# Point defects in crystals that contain zirconium, with calculated gap between filled and empty levels and maximum atomic spin moment

For 8 point defects in crystals that contain zirconium, the gap between filled and empty levels and maximum atomic spin moment given here were computed at the HSEsol level using the unnamed plane-wave code. The crystal structures used here had previously been relaxed with r2SCAN.

| crystal | crystal structure | defect | gap between filled and empty levels (eV) | max. spin moment of an atom (μB) |
|---|---|---|---|---|
| Zr2HfTiO8 | I-42m | V-doped, cell of 60 atoms | 3.3 | 0.926 |
| Ba3Zr2O7 | I4/mmm | Zr vacancy, cell of 23 atoms | 0.0 | 0.885 |
| ZrHfSi2O8 | I-4m2 | Si vacancy (site 2 of 2), cell of 35 atoms | 0.3 | 0.873 |
| ZrTi3O8 | P2 | Ti vacancy (site 1 of 3), cell of 23 atoms | 1.6 | 0.799 |
| ZrO2 | I4_1/amd | P-doped, cell of 30 atoms | 1.9 | 0.396 |
| ZrHfTi2O8 | Cmm2 | Bi-doped, cell of 48 atoms | 0.8 | 0.129 |
| ZrHfO4 | P-4m2 | 25% Y | 0.0 | 0.087 |
| La4Zr3HfO14 | R-3m | H-doped, cell of 44 atoms | 1.3 | 0.087 |

In this set of crystals, the maximum atomic spin moment shows no clear dependence on the gap between filled and empty levels.